Using CP2K with PBE, I obtained the net spin moment per atom and effective electron mass of 6 crystals that contain manganese, listed in the table below. I took the geometries from a prior relaxation with PBEsol. The mean atomic mass in the table is not a result of the calculations but follows directly from the chemical formula.

```
crystal,structure,mean atomic mass (u),net moment per atom (μB),electron mass (mₑ)
MnO,R-3m,35,0.000,0.3
Ca2TiMnO6,Fm-3m,28,0.300,0.5
Sr2TiMnO6,Fm-3m,37,0.300,0.5
CaMnF4,I4/mcm,29,0.833,1.0
Ta2MnO6,P4_2/mnm,57,0.556,1.4
NbVMn2O7,Cm,33,0.909,2.0
```

There is a general tendency for the net spin moment per atom to be larger when the effective electron mass is larger. The tendency does not hold for Ta2MnO6 and CaMnF4. The effective electron mass of Ta2MnO6 is larger (1.4 mₑ, against 1.0 mₑ for CaMnF4). Its net spin moment per atom is smaller (0.556 μB, against 0.833 μB).